The table holds calculated band gap and formation energy. It covers 12 crystals of space group Cm that contain nitrogen. The calculations used LDA in Quantum ESPRESSO.

| crystal | band gap (eV) | formation energy (eV/atom) |
|---|---|---|
| ScAl4InN6 | 2.717 | −1.46 |
| ScInN2 | 1.466 | −1.09 |
| ScGaN2 | 2.059 | −1.34 |
| TaNb3C2N2 | 0.000 | −0.91 |
| ScAlN2 | 1.219 | −1.82 |
| Al3B3Sb2N4 | 0.000 | −0.48 |
| Y3AlGaIn3N8 | 1.181 | −0.96 |
| Al2InN3 | 2.034 | −1.17 |
| AlB3PN3 | 0.000 | −0.85 |
| GaInN2 | 0.616 | −0.44 |
| Sc3AlGaIn3N8 | 1.276 | −1.05 |
| AlIn3N4 | 0.472 | −0.53 |

The band gap is not monotonic in ScAlN2 1.219 eV, ScGaN2 2.059 eV, ScInN2 1.466 eV, although only one element changes down the group. The formation energy and the band gap tend to move in opposite directions. A higher formation energy usually comes with a smaller band gap. An exception: Al2InN3 has a higher formation energy than ScAlN2 (−1.17 eV/atom against −1.82 eV/atom). Its band gap is larger all the same (2.034 eV against 1.219 eV). Likewise, the formation energy of GaInN2, −0.44 eV/atom, is higher than that of TaNb3C2N2, −0.91 eV/atom. The band gap of GaInN2 is larger, however: 0.616 eV compared with 0.000 eV. Some of these crystals exist only as calculations. Whether all of them can be made is not shown here.